These are my PBEsol results from GPAW for 10 lithium interstitials in crystals that contain tin, listing the defect formation energy and maximum shift of a host atom of each.

```
crystal    crystal structure                             defect  defect formation energy (eV)  max. shift of a host atom (Å)
SnPb2Se3               P-3m1  Li interstitial, cell of 25 atoms                         -0.22                          0.262
SiGe4Sn                   C2  Li interstitial, cell of 25 atoms                          0.08                          0.227
Si5GeSn6                  Cm  Li interstitial, cell of 25 atoms                         -0.30                          0.109
Si5Ge5Sn4                 Cm  Li interstitial, cell of 29 atoms                          0.04                          0.082
Sn2SeS3                 Imm2  Li interstitial, cell of 25 atoms                         -1.84                          0.079
Si14GeSn               P-42m  Li interstitial, cell of 33 atoms                         -0.01                          0.072
SiGe2Sn                 P3m1  Li interstitial, cell of 37 atoms                         -0.30                          0.060
Ge3Sn                  P-4m2  Li interstitial, cell of 33 atoms                         -0.17                          0.055
Si2GeSn                P-4m2  Li interstitial, cell of 33 atoms                          0.03                          0.053
SiSn             zinc blende  Li interstitial, cell of 33 atoms                          0.04                          0.046
```

I get the largest maximum shift of a host atom for the Li interstitial in SnPb2Se3, 0.262 Å, and the smallest maximum shift of a host atom for the Li interstitial in SiSn, 0.046 Å. As far as I can tell, the maximum shift of a host atom doesn't follow the defect formation energy here, in either direction. All defects here are neutral, with energies given for atoms exchanged with the pure elements.